The following table gives calculated maximum atomic spin moment and maximum gap near the Fermi level for 9 point defects in crystals that contain oxygen. The calculations used PBEsol and were carried out in CP2K 2026.2. Before these calculations, all structures had been relaxed with r2SCAN.

\begin{tabular}{lrrrr}
\hline
crystal & crystal structure & defect & max. spin moment of an atom (μB) & max. gap near the Fermi level (eV) \\
\hline
LiTaO3 & R3c & 16.7\% N & 0.834 & 1.7 \\
Y3TaO7 & Cmcm & Mo-doped, cell of 44 atoms & 0.907 & 1.9 \\
CsSbP2O8 & P-3 & 12.5\% N & 0.920 & 2.8 \\
TiO2 & rutile & 25\% La & 0.781 & 1.9 \\
YClO & P4/nmm & Zr-doped, cell of 24 atoms & 0.959 & 4.2 \\
ScTaO4 & P2/c & 25\% Hf & 0.149 & 4.0 \\
LuScB2O6 & R-3 & Sc vacancy, cell of 39 atoms & 0.356 & 3.9 \\
ZrTiO4 & P2/c & Y-doped, cell of 24 atoms & 0.115 & 3.0 \\
LiNbO3 & R3c & Re-doped, cell of 40 atoms & 1.385 & 2.1 \\
\hline
\end{tabular}

The maximum atomic spin moment and the maximum gap near the Fermi level of these crystals do not follow each other in any clear way. The largest maximum gap near the Fermi level in the table belongs to Zr-doped YClO, and the smallest maximum gap near the Fermi level belongs to LiTaO3 with 16.7% N.